For 11 crystals of space group Fmm2 that contain phosphorus, the lattice parameter a, lattice parameter b, band gap and density were calculated with r2SCAN using VASP, and the results are given in the table.

```
crystal        a (Å)  b (Å)  band gap (eV)  density (g/cm³)
In2CdSnAs2P2   8.508   8.52            0.4             5.17
Na4P3C4N       8.404  10.81            2.8             1.62
Al2GaIn5Sb2P6  8.319   8.36            0.7             4.57
AlIn3As2P2     8.318   8.35            1.1             4.74
Ga6Cu2As3PTe4  8.188   8.19            0.4             5.53
AlGaIn2As2P2   8.131   8.18            1.2             4.62
Ga6Cu2AsP3Te4  8.098   8.10            0.5             5.31
Al2Ga5InSb2P6  8.040   8.04            1.0             4.29
Na4PC4N3       7.684  10.99            3.6             1.65
Al8SbAs4PN2    7.635   7.67            0.8             3.76
Be6BiAsP2      7.331   7.55            0.0             4.40
```

Values of the lattice parameter b range from 7.55 Å for Be6BiAsP2 to 10.99 Å for Na4PC4N3. Crystals with a larger lattice parameter b tend to have a larger lattice parameter a as well. The tendency does not hold for Na4PC4N3 and AlIn3As2P2. With a lattice parameter b of 10.99 Å, Na4PC4N3 exceeds AlIn3As2P2 (8.35 Å), but its lattice parameter a, 7.684 Å, is smaller than that of AlIn3As2P2, 8.318 Å. Averaged over the 3 crystals that contain nitrogen, the lattice parameter b is 9.82 Å. For the other crystals, the average is 8.16 Å.